### Selected crystals of space group P1 and their calculated lattice parameter b, band gap, formation energy and mean nearest-neighbour distance

The table below lists the lattice parameter b, band gap, formation energy and mean nearest-neighbour distance of 6 crystals of space group P1. All values were calculated with PBE in GPAW.

```
crystal        b (Å)  band gap (eV)  formation energy (eV/atom)  mean nearest-neighbour distance (Å)
NaAgBi2P4Se12   7.71          1.709                      -0.261                                 2.34
NbWMo2Si4Ge4    6.58          0.000                      -0.265                                 2.66
Al5GaSb2As4     7.22          0.880                      -0.345                                 2.52
ZnAl2P2I2       7.43          0.922                      -0.364                                 2.43
ZrHfTi2S8       6.03          0.566                      -1.275                                 2.46
CsSrCl3         5.71          4.997                      -2.348                                 3.07
```

The table shows a tendency for the lattice parameter b to increase along with the formation energy, such that crystals with a higher formation energy mostly have a larger lattice parameter b. One deviation concerns NbWMo2Si4Ge4 and ZnAl2P2I2. The formation energy is higher for NbWMo2Si4Ge4, at -0.265 eV/atom against -0.364 eV/atom, but the lattice parameter b of NbWMo2Si4Ge4, 6.58 Å, is smaller than that of ZnAl2P2I2, 7.43 Å. The formation energy ranges from -2.348 eV/atom for CsSrCl3 to -0.261 eV/atom for NaAgBi2P4Se12.